Crystals of space group P6_3mc: calculated mean nearest-neighbour distance and maximum zone-centre phonon frequency without LO shift

Calculated values of the mean nearest-neighbour distance and maximum zone-centre phonon frequency without LO shift are presented for 9 crystals of space group P6_3mc. The calculations were carried out with MACE 0.3.16 at the MACE-MPA-0 level. Unlike the other columns, the mean atomic mass is determined by the formula and not by calculation.

| crystal | mean nearest-neighbour distance (Å) | mean atomic mass (u) | max. phonon at Γ, no LO shift (cm⁻¹) |
|---|---|---|---|
| TaSiC2 | 1.942 | 58 | 611.22 |
| MgScPtSi | 2.660 | 73 | 331.86 |
| HgZnTe2 | 2.738 | 130 | 169.19 |
| ZrSiO4 | 1.693 | 31 | 979.95 |
| AlIn2N3 | 2.035 | 50 | 719.28 |
| MnPbS3 | 2.473 | 72 | 311.96 |
| Sr3GaPO7 | 1.836 | 40 | 1128.64 |
| SiSn | 2.606 | 73 | 306.71 |
| ZnS | 2.359 | 49 | 315.11 |

Sr3GaPO7 shows the highest maximum zone-centre phonon frequency without LO shift of the set (1128.64 cm⁻¹). At the other end lies HgZnTe2, with 169.19 cm⁻¹. In broad terms, the mean nearest-neighbour distance tends to be smaller where the maximum zone-centre phonon frequency without LO shift is higher. Comparing MgScPtSi with MnPbS3 illustrates a departure from the trend. With a maximum zone-centre phonon frequency without LO shift of 331.86 cm⁻¹ against 311.96 cm⁻¹, MgScPtSi might be expected to follow the pattern, yet its mean nearest-neighbour distance of 2.660 Å is larger than the 2.473 Å found for MnPbS3.